**Minimum optical phonon frequency, elastic constant C11 and elastic constant C12 of crystals of space group P3m1**

For 12 crystals of space group P3m1 we calculated the minimum optical phonon frequency, elastic constant C11 and elastic constant C12 with Stillinger-Weber, using LAMMPS, and the results are collected in the following table.

| crystal | min. optical phonon at Γ (cm⁻¹) | C11 (GPa) | C12 (GPa) |
|---|---|---|---|
| Zn2Cd2TeS3 | 49.0 | 142.73 | 66 |
| Zn3Cd2HgS6 | 37.2 | 135.47 | 57 |
| Zn3CdS4 | 58.2 | 128.50 | 57 |
| Zn2Cd3HgS6 | 38.2 | 129.56 | 50 |
| Zn5HgTe5S | 26.4 | 86.22 | 46 |
| Zn3Cd2HgSe6 | 29.4 | 108.09 | 44 |
| ZnHg2Te2S | 36.3 | 72.42 | 38 |
| Zn3Cd2HgTe6 | 23.1 | 81.30 | 38 |
| Zn3Cd3Te5Se | 27.3 | 81.48 | 37 |
| Zn3Cd3Te5S | 26.4 | 81.69 | 36 |
| Cd3Hg3Te5Se | 21.7 | 69.67 | 33 |
| Cd3Hg3Te4Se2 | 22.4 | 73.50 | 33 |

Of the crystals in the table, Zn3CdS4 has the highest minimum optical phonon frequency, at 58.2 cm⁻¹, and Cd3Hg3Te5Se has the lowest minimum optical phonon frequency, at 21.7 cm⁻¹. As a rule of thumb for this table, the elastic constant C12 is higher in crystals whose minimum optical phonon frequency is higher.

Not every pair fits. ZnHg2Te2S has a minimum optical phonon frequency of 36.3 cm⁻¹ and Zn5HgTe5S one of 26.4 cm⁻¹, so the minimum optical phonon frequency of ZnHg2Te2S is higher, but the elastic constant C12 of ZnHg2Te2S is lower: 38 GPa, compared with 46 GPa for Zn5HgTe5S. The series Zn3Cd2HgS6 37.2 cm⁻¹, Zn3Cd2HgSe6 29.4 cm⁻¹, Zn3Cd2HgTe6 23.1 cm⁻¹ swaps one element for the next one down its group, and each step lowers the minimum optical phonon frequency. The 7 crystals that contain sulfur have a mean minimum optical phonon frequency of 38.8 cm⁻¹, the others one of 24.8 cm⁻¹.